I calculated the mean nearest-neighbour distance, elastic constant C12 and elastic constant C33 of 9 crystals of space group P-62m with PBE, using the unnamed plane-wave code, and collected the results in the table below.

```
crystal   mean nearest-neighbour distance (Å)  C12 (GPa)  C33 (GPa)
TaNb5N6                                2.2303     201.50      770.8
PdPtSi                                 2.4578     193.27      215.5
ZrTa2N3                                2.1561     189.09      621.5
Mg3ZnIn2                               3.0198      30.72       68.2
Mg6Si2B                                2.6383      28.62       97.1
CaLiAs                                 2.8387      19.71      107.3
Rb5AgSe3                               3.1015      18.23       20.2
Rb5AuSe3                               3.0892      18.03       21.2
Rb5CuSe3                               3.0034      16.72       22.9
```

- The elastic constant C12 is highest for TaNb5N6, at 201.50 GPa, and lowest for Rb5CuSe3, at 16.72 GPa.
- Most crystals with a higher elastic constant C33 also come out with a higher elastic constant C12.
- Compare CaLiAs with Mg3ZnIn2. With 107.3 GPa against 68.2 GPa, CaLiAs has a higher elastic constant C33, yet its elastic constant C12 of 19.71 GPa is lower than the 30.72 GPa of Mg3ZnIn2.
- The elastic constant C12 goes up and down along Rb5CuSe3 16.72 GPa, Rb5AgSe3 18.23 GPa, Rb5AuSe3 18.03 GPa, although only one element changes, down a group.
- I split the table into the 3 crystals that contain selenium and the others. The mean elastic constant C12 is 17.66 GPa for the first group and 110.48 GPa for the second.